The values of volume per atom and density shown here for 7 crystals of space group R-3m were obtained from calculations with PBE, run in VASP. The mean atomic mass is not a result of the calculations, but follows directly from the chemical formula. Because PBE usually gives slightly larger volumes than measured, the densities it yields are usually slightly too low.

| crystal | volume per atom (Å³) | mean atomic mass (u) | density (g/cm³) |
|---|---|---|---|
| Na7N3 | 38.1 | 20 | 0.89 |
| Al2H | 22.9 | 18 | 1.33 |
| SrHfSn3 | 33.6 | 124 | 6.15 |
| DyBe | 22.6 | 86 | 6.30 |
| Cd2SeO | 18.4 | 80 | 7.24 |
| WGe | 15.8 | 128 | 13.47 |
| AuIr | 16.0 | 195 | 20.17 |

The largest volume per atom in the table belongs to Na7N3 (38.1 Å³), the smallest to WGe (15.8 Å³). In most pairs of crystals, the one with the higher density has the smaller volume per atom. The tendency does not hold for SrHfSn3 and Al2H. Although the density of SrHfSn3 is higher (6.15 g/cm³ compared with 1.33 g/cm³), its volume per atom of 33.6 Å³ is larger than the 22.9 Å³ of Al2H. SrHfSn3 is denser than Al2H even though each of its atoms occupies more volume. The reason is that the mean atomic mass of SrHfSn3 is 124 u, compared with 18 u for Al2H, and in the ratio that defines density this larger mass wins out.